Here we have 10 crystals of space group Pm, and for each one the table lists the density of states near the Fermi level and mean nearest-neighbour distance, all calculated with r2SCAN in VASP 6.6.1.

```
crystal      DOS within 0.2 eV of the Fermi level (states/eV per atom)  mean nearest-neighbour distance (Å)
Ga2In2AsN3                                                       0.101                               2.0309
HfSi3Ge2C2                                                       0.080                               2.0379
Ni2Pt2Si3Ge                                                      0.254                               2.3460
Ni3IrSiGe3                                                       0.282                               2.3494
ZrPt3Si2Ge2                                                      0.444                               2.4858
ZrTiTa2Si4                                                       0.448                               2.5124
NiCu4AgBi2                                                       0.372                               2.5211
Zr3WSi2Ge2                                                       0.478                               2.5832
NbW2Mo                                                           0.390                               2.7570
In3Ag3SnSb                                                       0.362                               2.8314
```

Broadly, crystals with a larger mean nearest-neighbour distance also have a higher density of states near the Fermi level, though not every pair follows this. Not every pair fits. With 2.8314 Å, In3Ag3SnSb has a larger mean nearest-neighbour distance than ZrTiTa2Si4 (2.5124 Å), and still its density of states near the Fermi level of 0.362 states/eV per atom is lower than that of ZrTiTa2Si4, 0.448 states/eV per atom. Of all the crystals here, In3Ag3SnSb gives the largest mean nearest-neighbour distance, 2.8314 Å, and Ga2In2AsN3 the smallest mean nearest-neighbour distance, 2.0309 Å.